Calculated band gap and electron affinity of sheets that contain sulfur

The following table reports calculated band gap and electron affinity for 11 sheets that contain sulfur, obtained with PBE+rVV10L in VASP. Structural relaxation had been carried out separately with PBE+D3(BJ) before the properties were computed.

<table>
<tr><th>crystal</th><th>form</th><th>band gap (eV)</th><th>electron affinity (eV)</th></tr>
<tr><td>ZrS2</td><td>turned 180°, S over a deeper S</td><td>1.004</td><td>5.3</td></tr>
<tr><td>ZrHfS4</td><td>2 layers</td><td>1.022</td><td>5.3</td></tr>
<tr><td>SnSeS</td><td>2 layers</td><td>0.796</td><td>5.3</td></tr>
<tr><td>ZrHf2S6</td><td>single layer</td><td>1.142</td><td>5.2</td></tr>
<tr><td>Sn3Se4S2</td><td>single layer</td><td>0.780</td><td>5.2</td></tr>
<tr><td>BiSbS3</td><td>single layer</td><td>1.274</td><td>4.9</td></tr>
<tr><td>WS3</td><td>2 layers</td><td>1.076</td><td>4.8</td></tr>
<tr><td>PtSeS</td><td>single layer</td><td>1.468</td><td>4.4</td></tr>
<tr><td>WMoS4</td><td>single layer</td><td>1.797</td><td>4.0</td></tr>
<tr><td>Al2SeS</td><td>single layer</td><td>2.049</td><td>4.0</td></tr>
<tr><td>GaS</td><td>single layer</td><td>2.531</td><td>3.8</td></tr>
</table>

The largest band gap in the table belongs to GaS (2.531 eV) and the smallest band gap to Sn3Se4S2 (0.780 eV). In general, the electron affinity decreases as the band gap increases, so that a larger band gap mostly goes with a smaller electron affinity. Comparing ZrHfS4 and Sn3Se4S2 shows a deviation from this behaviour, since ZrHfS4 combines a larger band gap (1.022 eV against 0.780 eV) with an electron affinity that is larger (5.3 eV against 5.2 eV).